For 11 crystals that contain strontium, we calculated the net spin moment per atom and degree of spin polarisation near the Fermi level using PBEsol as implemented in CP2K, and the results are collected here. Before the calculations, the structures were relaxed using r2SCAN. The mean atomic mass is set by the formula, not by the calculations.

\begin{tabular}{lrrr}
\hline
crystal & mean atomic mass (u) & net moment per atom (μB) & degree of spin polarisation (\%) \\
\hline
BaSrCo2O6 (P-6m2) & 44 & 0.20 & 98.44 \\
Sr2HfRuO6 (I4/m) & 55 & 0.20 & 97.59 \\
Sr2HfRuO6 (C2/m) & 55 & 0.20 & 96.52 \\
SrCrInO4 (I4mm) & 45 & 0.42 & 90.16 \\
Sr2VO4 (I4/mmm) & 41 & 0.12 & 85.22 \\
SrCuO2 (Cmcm) & 46 & 0.24 & 61.29 \\
SrYFe2O5 (P4/mmm) & 41 & 0.85 & 52.36 \\
Sr2TaRuO6 (P4/mmm) & 55 & 0.10 & 22.56 \\
SrMnInO4 (I4mm) & 46 & 0.52 & 14.43 \\
SrVO3 (cubic perovskite) & 37 & 0.05 & 12.61 \\
SrRuO3 (cubic perovskite) & 47 & 0.36 & 6.03 \\
\hline
\end{tabular}

Here the net spin moment per atom and the degree of spin polarisation near the Fermi level appear largely unrelated. In this set, the net spin moment per atom spans 0.05 μB (SrVO3) to 0.85 μB (SrYFe2O5).

Not all of these crystals are known to be makeable, since calculations of this kind cannot show that, and some exist only on paper.